Table of elastic constant C12, effective hole mass and elastic constant C33 for crystals that contain nitrogen

The data set covers 9 crystals that contain nitrogen. For each of them the elastic constant C12, effective hole mass and elastic constant C33 were calculated in VASP with PBEsol, and the results are listed in the table. The calculations say nothing about whether each of these crystals can be made, and a number of them exist only on paper.

| crystal | C12 (GPa) | hole mass (mₑ) | C33 (GPa) |
|---|---|---|---|
| ScAl5N6 (P3m1) | 125.4 | 1.382 | 314 |
| HfZnN2 (I4_1/amd) | 205.2 | 0.559 | 169 |
| ScAlIn2N4 (P3m1) | 115.6 | 0.542 | 226 |
| BaTaNO2 (P4mm) | 111.3 | 0.488 | 152 |
| AlGa4N5 (I-4) | 116.0 | 0.432 | 274 |
| Al3P2N (I-4m2) | 57.8 | 0.370 | 128 |
| CaTaNO2 (P4/mmm) | 83.4 | 0.263 | 454 |
| LuMgNO (P4/mmm) | 65.8 | 0.234 | 373 |
| YAlN2 (P4/mmm) | 76.3 | 0.223 | 365 |

A larger effective hole mass mostly goes together with a higher elastic constant C12 in this set, with some exceptions. Set against YAlN2, Al3P2N breaks the pattern: with 0.370 mₑ its effective hole mass is larger than the 0.223 mₑ of YAlN2, but with 57.8 GPa its elastic constant C12 is lower than the 76.3 GPa of YAlN2. The effective hole mass is largest for ScAl5N6, with 1.382 mₑ, and smallest for YAlN2, with 0.223 mₑ.